# Crystals of space group R-3 that contain oxygen: minimum direct gaps

We take 7 crystals of space group R-3 that contain oxygen and compare their minimum direct gaps, calculated with WC using SIESTA. Before these calculations, the structures had been relaxed with r2SCAN. Mean atomic mass is read off the composition, so it is not a result of the runs.

<table>
<tr><th>crystal</th><th>mean atomic mass (u)</th><th>minimum direct gap (eV)</th></tr>
<tr><td>Ba3WO6</td><td>69.2</td><td>3.028</td></tr>
<tr><td>TiZnO3</td><td>32.2</td><td>3.110</td></tr>
<tr><td>Sr3WO6</td><td>54.3</td><td>3.195</td></tr>
<tr><td>Ca3WO6</td><td>40.0</td><td>3.296</td></tr>
<tr><td>Mg3WO6</td><td>35.3</td><td>3.297</td></tr>
<tr><td>MgTiO3</td><td>24.0</td><td>3.572</td></tr>
<tr><td>Al3GaO6</td><td>24.7</td><td>4.904</td></tr>
</table>

Al3GaO6 has the largest minimum direct gap in the table, 4.904 eV, while Ba3WO6 has the smallest, 3.028 eV. A higher mean atomic mass usually comes with a smaller minimum direct gap here, with some exceptions. Take Ca3WO6 and TiZnO3: the mean atomic mass is higher for Ca3WO6 (40.0 u against 32.2 u), but the minimum direct gap is larger (3.296 eV against 3.110 eV). Split the table: the 4 crystals that contain tungsten average 3.204 eV in minimum direct gap, the remaining ones 3.862 eV. Swap one element for the next one down the group and the minimum direct gap goes down: Mg3WO6 3.297 eV, Ca3WO6 3.296 eV, Sr3WO6 3.195 eV, Ba3WO6 3.028 eV.